Calculated change in volume per atom and distance to the site's neighbours of point defects in crystals that contain yttrium

Table 1 gives calculated values of change in volume per atom and distance to the site's neighbours for 10 point defects in crystals that contain yttrium. The calculations used PET-OMat-S and were run in UPET 0.3.1.

| crystal | crystal structure | defect | change in volume (%) | mean distance to neighbours (Å) |
|---|---|---|---|---|
| Y2ScInO6 | R3 | 25% Zn | -2.7 | 2.2117 |
| LaYTa2O8 | C2 | Zr-doped, cell of 48 atoms | -1.4 | 2.2845 |
| YTlS2 | R-3m | 14.3% Sn | -0.1 | 2.7753 |
| YSc2InN4 | R-3m | 6.25% C | 0.7 | 2.3035 |
| Y2Sc2AlN5 | R3m | 6.67% C | 0.8 | 2.3079 |
| YAs | rock salt | Te-doped, cell of 32 atoms | 1.1 | 3.0405 |
| YAlO3 | Pnma | Ga-doped, cell of 40 atoms | 1.2 | 1.9941 |
| YScSi2O7 | C2 | Al-doped, cell of 33 atoms | 1.3 | 1.7658 |
| YSc2In2N5 | R3m | 20% C | 2.2 | 2.4222 |
| YB6 | Pm-3m | Al-doped, cell of 28 atoms | 7.1 | 2.0307 |

Across the table, the distance to the site's neighbours is largest for Te-doped YAs and smallest for Al-doped YScSi2O7. The two values are 3.0405 Å and 1.7658 Å. Knowing the change in volume per atom of a crystal in this table says little about its distance to the site's neighbours. A mean distance to the site's neighbours of 2.0640 Å is found for the 4 crystals that contain oxygen. The other crystals give a mean of 2.4800 Å.